Calculated volume per atom and density of crystals that contain aluminium

Below are the volume per atom and density of 15 crystals that contain aluminium, as calculated using r2SCAN in the unnamed code. Mean atomic mass is included for reference. It is set by the formula and is not a calculated quantity. The calculations do not indicate which of these crystals can be made. Some have so far been described only on paper.

| crystal | structure | volume per atom (Å³) | density (g/cm³) | mean atomic mass (u) |
|---|---|---|---|---|
| AlGaInBSb4 | Cm | 27.6 | 5.327 | 89 |
| Al3InSb4 | R3m | 30.8 | 4.598 | 85 |
| TaNbAl10Pt4 | Cmmm | 15.2 | 9.020 | 83 |
| Al3Ru4Mo | I4/mmm | 13.6 | 8.842 | 73 |
| Al2GaBSb2As2 | Cm | 23.1 | 4.734 | 66 |
| Al3Ga2InAs6 | P1 | 23.7 | 4.586 | 65 |
| ScHf3Al12 | P4mm | 17.0 | 5.533 | 57 |
| V6AlSn | Pm-3 | 14.4 | 6.526 | 56 |
| AlIn2P2N | P3m1 | 20.3 | 4.528 | 55 |
| AlIn2N3 | P3m1 | 13.8 | 5.974 | 50 |
| Sr4AlSbO8 | C2/m | 13.6 | 5.460 | 45 |
| AlGa3AsN3 | P3m1 | 13.7 | 5.366 | 44 |
| AlCo2Si | P2_1 | 11.2 | 6.404 | 43 |
| ZrAl4C4 | P-3m1 | 11.8 | 3.864 | 27 |
| ScAlN2 | P3m1 | 12.3 | 3.361 | 25 |

Al3InSb4 shows the largest volume per atom in the table, at 30.8 Å³, whilst AlCo2Si shows the smallest, at 11.2 Å³. There is a general tendency for the mean atomic mass to be higher where the volume per atom is larger. Compare AlIn2P2N with Al3Ru4Mo: volume per atom 20.3 Å³ against 13.6 Å³, mean atomic mass 55 u against 73 u. Here the larger volume per atom comes with a lower mean atomic mass, contrary to the tendency. Al3Ru4Mo and AlGa3AsN3 have nearly the same volume per atom (13.6 Å³ and 13.7 Å³) but clearly different mean atomic masses (73 u and 44 u). Splitting the table, the 5 crystals that contain indium give a mean volume per atom of 23.2 Å³ and the others 14.6 Å³.